# Point defects in crystals that contain germanium: defect formation energy and maximum gap near the Fermi level

CP2K calculations at the PBE level gave the defect formation energy and maximum gap near the Fermi level of 13 point defects in crystals that contain germanium shown in the table.

| crystal | crystal structure | defect | defect formation energy (eV) | max. gap near the Fermi level (eV) |
|---|---|---|---|---|
| Si3Ge5 | P3m1 | Li interstitial, cell of 33 atoms | 0.275 | 0.20 |
| Hf3GeO8 | P-43m | H interstitial, cell of 25 atoms | 3.730 | 4.18 |
| Si13Ge3 | Pm | Ge-on-Si antisite (site 12 of 13), cell of 32 atoms | -0.043 | 0.59 |
| HfGeO4 | Cmmm | Li interstitial, cell of 25 atoms | -0.572 | 1.58 |
| SiGe | wurtzite | Si-on-Ge antisite, cell of 48 atoms | -0.204 | 0.42 |
| GeSnO4 | P2_1/c | Li interstitial, cell of 37 atoms | -1.244 | 0.71 |
| Si2GeN4 | I-42d | N vacancy, cell of 27 atoms | 3.887 | 0.93 |
| Ge3N4 | I-43d | Ge vacancy, cell of 27 atoms | 6.990 | 0.68 |
| SiGe4SnN8 | Pm | H interstitial, cell of 29 atoms | 0.984 | 1.30 |
| Si5Ge2 | R-3m | Ge-on-Si antisite (site 2 of 5), cell of 42 atoms | -0.040 | 0.67 |
| GeC | – | C-on-Ge antisite, sheet, cell of 32 atoms | -0.728 | 1.66 |
| SiGeO4 | I-4 | Si vacancy, cell of 29 atoms | 11.721 | 3.02 |
| Ge2SeS | – | Ge vacancy (next to 2 S and 1 Se), sheet, cell of 31 atoms | 1.190 | 1.19 |

Comparing the defect formation energy with the maximum gap near the Fermi level for these crystals gives no clear relation.

Here the defects carry no charge, and the energies are calculated for atoms exchanged with the pure elements.